Calculations with PBE, performed in GPAW 26.7.0, provide the band gap and electron affinity of the 11 films that contain tin gathered in the following table. Before these calculations, the crystal structures had been relaxed with PBEsol.

| crystal | crystal structure | film | band gap (eV) | electron affinity (eV) |
|---|---|---|---|---|
| PbSnS2(110) | P4/mmm | 8.7 Å | 0.20 | 3.4 |
| SiSn(10-11) | R-3m | 7.1 Å, H-capped | 0.21 | 4.0 |
| LiSnSb(100) | Cmc2_1 | 6.4 Å | 0.31 | 3.5 |
| ZnSnP2(110) | I-42d | 8.0 Å | 0.70 | 4.4 |
| Si4Ge3SnC2(010) | Cm | 3.6 Å | 0.86 | 3.9 |
| Cd2SnO4(010) | Pbam | 5.0 Å | 0.88 | 4.7 |
| Sn2TeSe(11-20) | R-3m | 4.3 Å | 1.06 | 3.7 |
| SnSe(110) | rock salt | 4.2 Å | 1.17 | 3.6 |
| Si2GeSn(11-20) | P3m1 | 8.1 Å, H-capped | 1.45 | 3.2 |
| Sn2S3(010) | Pnma | 5.7 Å | 1.57 | 4.1 |
| SnF2(001) | P4_12_12 | 6.1 Å | 2.87 | 2.5 |

Of all entries, Cd2SnO4(010) shows the largest electron affinity and SnF2(001) the smallest. Knowing the band gap of a crystal in this set says little about its electron affinity.